Below are calculated values for 14 films with (11-20) faces that contain antimony. The table gives the surface energy and mean nearest-neighbour distance, computed with PET-MAD-S 1.6 in UPET 0.3.1.

| crystal | crystal structure | film | surface energy (J/m²) | mean nearest-neighbour distance (Å) |
|---|---|---|---|---|
| AlIn4Sb3N2(11-20) | R3m | 6.2 Å | 0.3 | 2.36 |
| AlIn2Sb3(11-20) | P3m1 | 4.5 Å | 0.4 | 2.71 |
| AlIn2Sb2P(11-20) | P3m1 | 6.5 Å | 0.5 | 2.60 |
| In2SbP(11-20) | P3m1 | 6.7 Å | 0.5 | 2.60 |
| Ga3InSb4(11-20) | R3m | 11.2 Å | 0.5 | 2.67 |
| InAlSb2(11-20) | R3m | 11.4 Å | 0.5 | 2.69 |
| AlInSbAs(11-20) | P3m1 | 10.9 Å | 0.5 | 2.54 |
| GaIn4Sb2P3(11-20) | R3m | 6.4 Å | 0.5 | 2.55 |
| In5SbAsP3(11-20) | R3m | 8.7 Å | 0.6 | 2.58 |
| AlSb(11-20) | wurtzite | 8.7 Å | 0.6 | 2.64 |
| Al2Ga3Sb3As2(11-20) | R3m | 6.4 Å | 0.7 | 2.53 |
| Al3Ga2SbAs4(11-20) | R3m | 8.2 Å | 0.7 | 2.45 |
| BaPtSb(11-20) | P-6m2 | 11.5 Å | 0.8 | 2.88 |
| Ti4InSbC2(11-20) | P-6m2 | 8.0 Å | 2.1 | 2.27 |

At the top of the range in mean nearest-neighbour distance is BaPtSb(11-20), with 2.88 Å. At the bottom is Ti4InSbC2(11-20), with 2.27 Å. The mean nearest-neighbour distance does not follow the surface energy in any clear way here.